Each row gives the calculated elastic constant C11, elastic constant C13 and bulk modulus for one of 7 crystals of space group R3m that contain selenium. The calculations used Stillinger-Weber, run in LAMMPS 22 Jul 2025.

```
crystal       C11 (GPa)  C13 (GPa)  bulk modulus (GPa)
Zn3Cd2Te3Se2       85.3      37.29               54.91
Zn3Hg2Se4S        106.6      42.68               64.36
Zn5Te2Se3         140.0      47.65               77.96
Zn3CdSe2S2        119.8      48.47               73.00
Zn2Hg3Se2S3       110.6      48.72               70.57
Zn5Cd2SeS6        132.9      55.55               81.73
Zn4HgSeS4         120.7      61.03               82.43
```

- The bulk modulus ranges from 54.91 GPa for Zn3Cd2Te3Se2 to 82.43 GPa for Zn4HgSeS4.
- Where the bulk modulus is higher, the elastic constant C11 is mostly higher too.
- An exception is Zn4HgSeS4. With a higher bulk modulus than Zn5Te2Se3 (82.43 GPa and 77.96 GPa), it has the lower elastic constant C11 (120.7 GPa and 140.0 GPa).